Computed density, band gap and mean nearest-neighbour distance for crystals of three elements

In the following table, 8 crystals of three elements are compared by their density, band gap and mean nearest-neighbour distance, as calculated with LDA+U in the unnamed code. The chemical formula fixes the mean atomic mass, so this quantity requires no calculation.

| crystal | density (g/cm³) | band gap (eV) | mean nearest-neighbour distance (Å) | mean atomic mass (u) |
|---|---|---|---|---|
| Cd2SeS (P3m1) | 5.480 | 0.60 | 2.5209 | 84.0 |
| MgTiO3 (cubic perovskite) | 3.693 | 1.60 | 2.0469 | 24.0 |
| CoNi2O4 (spinel) | 5.958 | 0.00 | 1.9192 | 34.3 |
| Ti3SbO2 (P-3m1) | 6.611 | 0.00 | 2.2400 | 49.6 |
| LaNbC2 (R-3m) | 7.587 | 0.00 | 2.3331 | 64.0 |
| LiYO2 (P6_3/mmc) | 3.690 | 3.43 | 1.8754 | 32.0 |
| MgSn3O4 (P-1) | 5.639 | 0.98 | 2.0725 | 55.6 |
| SrTiO3 (cubic perovskite) | 5.278 | 2.32 | 2.0924 | 36.7 |

There is a general tendency for the mean nearest-neighbour distance to be larger when the mean atomic mass is higher. Against this tendency, the mean nearest-neighbour distance of CoNi2O4 is smaller than that of MgTiO3, 1.9192 Å as opposed to 2.0469 Å, even though CoNi2O4 has the higher mean atomic mass of the two (34.3 u as opposed to 24.0 u). The largest mean nearest-neighbour distance belongs to Cd2SeS (2.5209 Å), the smallest to LiYO2 (1.8754 Å).